Computed elastic constant C12 and elastic constant C11, crystals that contain selenium

The elastic constant C12 and elastic constant C11 shown here were calculated for 8 crystals that contain selenium with UPET 0.3.1 at the PET-MAD-S 1.6 level.

```
crystal      structure  C12 (GPa)  C11 (GPa)
V2Se5           I4/mmm         92         76
SrLi4Se2Br2     P4/mmm         17         46
MgZn2SeS2         P3m1         45        108
Mg2InAgSe4       I-42m         42         59
Cd4Te2SeS         P3m1         35         65
MgCu2GeSe4       I-42m         53         77
Cd5HgTe4Se2       P3m1         34         55
CoPdSeO            R3m         95        181
```

Most crystals with a higher elastic constant C11 also have a higher elastic constant C12, with some exceptions. The trend does not always hold. MgZn2SeS2 has a higher elastic constant C11 than V2Se5 (108 GPa against 76 GPa), yet its elastic constant C12 is lower: 45 GPa compared with 92 GPa. The elastic constant C12 ranges from 17 GPa for SrLi4Se2Br2 to 95 GPa for CoPdSeO.